Overview of change in volume per atom and distance to the site's neighbours in point defects in crystals that contain germanium

This page collects the change in volume per atom and distance to the site's neighbours of 18 point defects in crystals that contain germanium, as calculated with LDA in GPAW.

| crystal | crystal structure | defect | change in volume (%) | mean distance to neighbours (Å) |
|---|---|---|---|---|
| Si5GeSnC5 | P3m1 | 20% B | 1.9 | 2.10 |
| Si11Ge | P3m1 | As-doped, cell of 36 atoms | 0.3 | 2.42 |
| Ge3Sn | P3m1 | 25% P | −3.4 | 2.42 |
| TaSi3Ge4 | P-43m | 16.7% Al | 0.8 | 2.47 |
| Ge7Sn | Pmm2 | As-doped, cell of 32 atoms | −0.8 | 2.51 |
| SrLi2GeS4 | I-42m | 6.25% Cl, +0.8% biaxial strain in the (001) plane | 0.5 | 2.51 |
| Si6Ge5C | Cm | Sn-doped, cell of 36 atoms | 1.9 | 2.52 |
| SiGe2 | Pmn2_1 | Sn-doped, cell of 24 atoms | 1.9 | 2.55 |
| Si7Ge | P-43m | Sb-doped, cell of 32 atoms | 1.0 | 2.55 |
| Si2GeSn | Pmma | 12.5% As | −0.9 | 2.56 |
| SiGe | wurtzite | Sb-doped, cell of 36 atoms | 1.6 | 2.60 |
| WMoSi3Ge | P4mm | Re-doped, cell of 24 atoms | −0.3 | 2.61 |
| SiGe9 | R3m | Sb-doped, cell of 30 atoms | 2.3 | 2.62 |
| SiGe2Sn | P-4m2 | 12.5% Sb | 0.7 | 2.63 |
| W2Si3Ge | Aem2 | 16.7% Al | 1.3 | 2.64 |
| SiGe3 | P3m1 | 12.5% Bi, −0.75% biaxial strain in the (0001) plane | 1.3 | 2.65 |
| Y2Ti2SiGe | P4mm | Sn-doped, cell of 24 atoms | 1.7 | 2.92 |
| NaGe3P3 | Pmc2_1 | Sr-doped, cell of 28 atoms | 0.9 | 3.06 |

Across these crystals, the distance to the site's neighbours and the change in volume per atom do not appear to be related in any obvious way. Of all the entries, Sb-doped SiGe9 comes out with the largest change in volume per atom (2.3 %) and Ge3Sn with 25% P with the smallest change in volume per atom (−3.4 %). Averaged over the 14 entries that contain silicon, the change in volume per atom comes to 1.1 %, against −0.7 % for the remaining crystals.